For 14 crystals of space group P4/mmm that contain molybdenum, the elastic constant C44 and elastic constant C11 were calculated with MACE-MPA-0, using MACE 0.3.16, and are listed below.

| crystal | C44 (GPa) | C11 (GPa) |
|---|---|---|
| La2Al8Mo | 60 | 129.1 |
| Al5Mo3 | 71 | 193.1 |
| Al5CuWMo | 105 | 219.5 |
| MnFeMo2 | 88 | 223.8 |
| Co2AgMo | 103 | 250.2 |
| NbCu6Mo | 91 | 285.6 |
| HfMoSi4 | 123 | 327.9 |
| MoSO6 | 80 | 363.4 |
| CoRuMo2 | 119 | 381.5 |
| TiRu2Mo | 108 | 395.5 |
| TaAlW4Mo2 | 91 | 422.8 |
| HfNbMo2N4 | 8 | 429.7 |
| MoTe3O12 | 57 | 433.0 |
| NbWMo2 | 89 | 444.9 |

The table shows no clear relation between the elastic constant C11 and the elastic constant C44. A mean elastic constant C11 of 241.1 GPa is found for the 4 crystals that contain aluminium, compared with 353.6 GPa for the rest. The elastic constant C11 ranges from 129.1 GPa for La2Al8Mo to 444.9 GPa for NbWMo2.